Here are 8 crystals that contain palladium. The density of states near the Fermi level and density in each row come from AM05 calculations run in Quantum ESPRESSO.

\begin{tabular}{lrrr}
\hline
crystal & structure & DOS within 0.2 eV of the Fermi level (states/eV per atom) & density (g/cm³) \\
\hline
KPdF3 & cubic perovskite & 0.26 & 4.4 \\
TiPdSi2 & Pmmm & 0.46 & 6.3 \\
Au2PdSn & P-6m2 & 0.47 & 12.7 \\
Al3Pd2 & P-3m1 & 0.23 & 6.2 \\
NiPdAs & P-62m & 0.65 & 9.8 \\
CaCdPd2 & Heusler & 0.44 & 8.3 \\
Al2CuPd & P-3m1 & 0.45 & 5.9 \\
Li2AlPd & F-43m & 0.37 & 4.4 \\
\hline
\end{tabular}

The density of states near the Fermi level ranges from 0.23 states/eV per atom for Al3Pd2 up to 0.65 states/eV per atom for NiPdAs. Crystals with a higher density of states near the Fermi level mostly have a higher density too. Al3Pd2 and Li2AlPd are one counterexample. The density of states near the Fermi level of Li2AlPd (0.37 states/eV per atom) is higher than that of Al3Pd2 (0.23 states/eV per atom), but the density of Li2AlPd (4.4 g/cm³) is lower than that of Al3Pd2 (6.2 g/cm³).